**Calculated maximum shift of a host atom and outward shift of the neighbours of point defects in crystals that contain lead**

The table lists the maximum shift of a host atom and outward shift of the neighbours of 15 point defects in crystals that contain lead, calculated with PBEsol in GPAW 26.7.0.

```
crystal      crystal structure                                                               defect  max. shift of a host atom (Å)  mean outward shift of neighbours (Å)
PbSe                 rock salt                                         Se vacancy, cell of 31 atoms                          0.001                                  0.00
Nb4Co4Sn3Pb              P-43m                           Nb vacancy (site 1 of 2), cell of 23 atoms                          0.028                                  0.02
SnPb3Te4                 Pm-3m                                         Pb vacancy, cell of 31 atoms                          0.051                                 −0.02
Si3SnPbC3                    –                           Sn-on-Pb antisite, sheet, cell of 32 atoms                          0.052                                  0.01
Sn2Pb2SeS3                  Cm                                   S-on-Se antisite, cell of 32 atoms                          0.070                                 −0.06
CdPbTe2                   R-3m                                  Cd-on-Te antisite, cell of 28 atoms                          0.132                                  0.04
AlPbS2F                 P4/mmm                                   Pb-on-S antisite, cell of 30 atoms                          0.178                                  0.18
Li3Pb                    Fm-3m                                         Pb vacancy, cell of 31 atoms                          0.201                                  0.03
Pb2TeS                  P4/mmm           Te-on-Pb antisite (next to 2 S and 4 Te), cell of 32 atoms                          0.205                                  0.02
SnPb2Se3                  P2/m                           Se vacancy (site 2 of 4), cell of 23 atoms                          0.244                                 −0.10
PbS2                    I4/mcm                                         Pb vacancy, cell of 23 atoms                          0.253                                  0.03
Li2MgPb                Heusler                                         Li vacancy, cell of 31 atoms                          0.394                                 −0.20
PbF2                      R-3m  Pb vacancy, −3% biaxial strain in the (111) plane, cell of 23 atoms                          0.408                                  0.39
SiPbC2                    P3m1                           Si vacancy (site 2 of 3), cell of 35 atoms                          0.641                                  0.41
GePbS3                       –                                  Pb vacancy, sheet, cell of 19 atoms                          0.996                                 −0.02
```

We see no clear link between the outward shift of the neighbours and the maximum shift of a host atom among these crystals. The largest outward shift of the neighbours in the table belongs to the Si vacancy in SiPbC2 (0.41 Å), the smallest to the Li vacancy in Li2MgPb (−0.20 Å).